For 13 point defects in crystals that contain vanadium, PBE+D3(BJ) calculations in the unnamed code yield the outward shift of the neighbours and defect formation energy shown in the table.

| crystal | crystal structure | defect | mean outward shift of neighbours (Å) | defect formation energy (eV) |
|---|---|---|---|---|
| V2TeSeS2 | P3m1 | S vacancy (site 3 of 4), cell of 35 atoms | 0.96 | 1.92 |
| VBiP2Br2 | Pm | Bi-on-V antisite, cell of 24 atoms | 0.51 | 0.80 |
| VSeS | P-6m2 | Se vacancy (site 2 of 2), cell of 35 atoms | 0.45 | 1.57 |
| VSnSe4 | P2/m | Sn-on-V antisite, cell of 24 atoms | 0.19 | 1.14 |
| VGaTe4 | P2/m | Ga-on-Te antisite (next to 1 Ga and 2 V), cell of 24 atoms | 0.12 | 0.92 |
| VWSe2S2 | P3m1 | Se-on-W antisite, cell of 24 atoms | 0.09 | 5.39 |
| VMoS4 | P-6m2 | V vacancy, cell of 23 atoms | 0.07 | 5.34 |
| VMo3SeS7 | Cm | Se-on-S antisite (site 3 of 7), cell of 24 atoms | 0.05 | 0.54 |
| VW3S8 | Pmm2 | S vacancy (site 4 of 4), cell of 23 atoms | -0.04 | 3.51 |
| VMoTe2S2 | P3m1 | V-on-Mo antisite, cell of 24 atoms | -0.05 | -0.01 |
| VWS4 | Amm2 | V-on-W antisite, −3% biaxial strain in the (10-10) plane, cell of 24 atoms | -0.05 | -0.09 |
| VBrCl | Cm | Br vacancy, cell of 35 atoms | -0.07 | 3.73 |
| Nb3VSe8 | P3m1 | Nb vacancy (site 1 of 3), cell of 35 atoms | -0.07 | 4.54 |

The table shows no clear relation between the defect formation energy and the outward shift of the neighbours. Defect energies refer to neutral defects, with atoms exchanged with the pure elements.